Using GPAW 26.7.0 with PBEsol, the mean nearest-neighbour distance and surface energy were calculated for 10 films with (100) faces, and the results are collected in the table below.

| crystal | crystal structure | film | mean nearest-neighbour distance (Å) | surface energy (J/m²) |
|---|---|---|---|---|
| WMoN2(100) | Imm2 | 5.7 Å | 2.0739 | 2.2 |
| Ga2BSb2As(100) | Imm2 | 7.9 Å | 2.2699 | 0.5 |
| NbAl3(100) | I4/mmm | 5.7 Å | 2.6963 | 2.2 |
| KGa2In2(100) | I4/mmm | 9.2 Å | 2.8490 | 0.6 |
| Ti2SiC(100) | Imm2 | 5.9 Å | 2.0795 | 2.2 |
| RbGeCl3(100) | P2_1/m | 10.9 Å | 2.5164 | 0.1 |
| Al2CuPt(100) | P2_1 | 9.5 Å | 2.4606 | 1.9 |
| PdPtSi2(100) | Pmn2_1 | 10.6 Å | 2.3930 | 1.7 |
| HfSi(100) | Pnma | 17.1 Å | 2.5553 | 2.7 |
| LiZr(100) | P4/nmm | 6.0 Å | 2.9456 | 1.2 |

The surface energy and the mean nearest-neighbour distance do not seem to be related in any clear way for these crystals. For the crystals that contain silicon, 3 in total, the mean surface energy is 2.2 J/m². For the rest it is 1.2 J/m². Among these crystals, the surface energy is highest for HfSi(100) (2.7 J/m²) and lowest for RbGeCl3(100) (0.1 J/m²).